**Crystals of space group R32: calculated lattice parameter c and density**

This table collects r2SCAN+SOC results for the lattice parameter c and density of 9 crystals of space group R32. I performed the calculations with the unnamed code.

```
crystal    c (Å)  density (g/cm³)
InAu5      14.64             17.0
Au5Sn      14.49             16.8
InAu6Bi5   16.66             12.8
In5Au6Bi   16.62             11.9
InPd5      13.90             11.5
InAg5      14.50             10.1
Cu5Sn      12.94              9.2
InCu5      12.96              9.2
SrSc2NbO6  13.81              4.8
```

I observe a tendency for the lattice parameter c to increase along with the density, with some exceptions. An exception: InAu5 has a higher density than InAu6Bi5 (17.0 g/cm³ against 12.8 g/cm³), yet its lattice parameter c of 14.64 Å is smaller than the 16.66 Å of InAu6Bi5. Au5Sn and In5Au6Bi form a further counterexample. Here Au5Sn has the higher density, 16.8 g/cm³ compared with 11.9 g/cm³ for In5Au6Bi, whereas its lattice parameter c, 14.49 Å, is smaller than the 16.62 Å found for In5Au6Bi. The series InCu5 9.2 g/cm³, InAg5 10.1 g/cm³, InAu5 17.0 g/cm³ shows a steady rise in density from one member to the next.